# The maximum zone-centre phonon frequency without LO shift and elastic constant C12 of crystals of space group P-3m1 as calculated

Below are 15 crystals of space group P-3m1 with their maximum zone-centre phonon frequency without LO shift and elastic constant C12. All values are calculated, with PBEsol in VASP.

```
crystal     max. phonon at Γ, no LO shift (cm⁻¹)  C12 (GPa)
Cs2NaI3                                      129       7.78
CsRbI2                                        82       8.50
Cs2PtGe2                                     395      14.72
Pb3Te2Se                                     130      22.60
KTiS2                                        394      33.65
SrZn2P2                                      299      35.53
CaZn2Sb2                                     185      36.88
K2BaMgP2O8                                  1089      63.02
Sc3C2Cl                                      617      67.56
Li2ZrN2                                      628      69.15
GaInAg2O4                                    659      84.37
ScInN2                                       622     110.89
Ni2RuSi6                                     398     129.89
Y2AlN3                                       627     135.47
Zr2SiN3                                      658     153.17
```

The maximum zone-centre phonon frequency without LO shift of K2BaMgP2O8, 1089 cm⁻¹, is the highest in the table, and that of CsRbI2, 82 cm⁻¹, is the lowest. I find that a higher elastic constant C12 usually goes with a higher maximum zone-centre phonon frequency without LO shift here. The tendency does not hold for Ni2RuSi6 and K2BaMgP2O8. The elastic constant C12 of Ni2RuSi6 is higher (129.89 GPa against 63.02 GPa), but its maximum zone-centre phonon frequency without LO shift (398 cm⁻¹) is lower than that of K2BaMgP2O8 (1089 cm⁻¹).